Crystals that contain caesium: density and effective hole mass

Below are the density and effective hole mass for 18 crystals that contain caesium, calculated with optB88-vdW as implemented in CP2K.

\begin{tabular}{lrrr}
\hline
crystal & structure & density (g/cm³) & hole mass (mₑ) \\
\hline
CsCdCl3 & cubic perovskite & 3.93 & 0.622 \\
CsLaTe2 & R-3m & 5.01 & 0.436 \\
CsYS2 & R-3m & 4.13 & 0.569 \\
CsLuCdS3 & Cmcm & 5.13 & 0.627 \\
CsSbP2O8 & P-3 & 3.90 & 2.503 \\
CsLuS2 & R-3m & 5.59 & 0.504 \\
CsLuCdSe3 & Cmcm & 5.85 & 0.454 \\
Cs2NaSbCl6 & Fm-3m & 3.30 & 2.124 \\
CsGeCl3 & cubic perovskite & 3.47 & 0.112 \\
CsPbCl3 & cubic perovskite & 4.03 & 0.213 \\
CsLuCdTe3 & Cmcm & 5.96 & 0.340 \\
CsBiS2 & R-3m & 5.39 & 0.868 \\
CsSnICl2 & P4/mmm & 3.72 & 0.092 \\
Cs2PtH3F3 & Fmm2 & 5.06 & 3.677 \\
CsI & CsCl type & 4.47 & 0.838 \\
CsAlTeSe & Fmmm & 4.41 & 0.579 \\
CsSnCl3 & cubic perovskite & 3.38 & 0.107 \\
CsKHCl & P4mm & 2.62 & 1.303 \\
\hline
\end{tabular}

CsLuCdTe3 has the highest density in the table at 5.96 g/cm³, while CsKHCl has the lowest at 2.62 g/cm³. In this table the effective hole mass and the density show no clear relation to each other.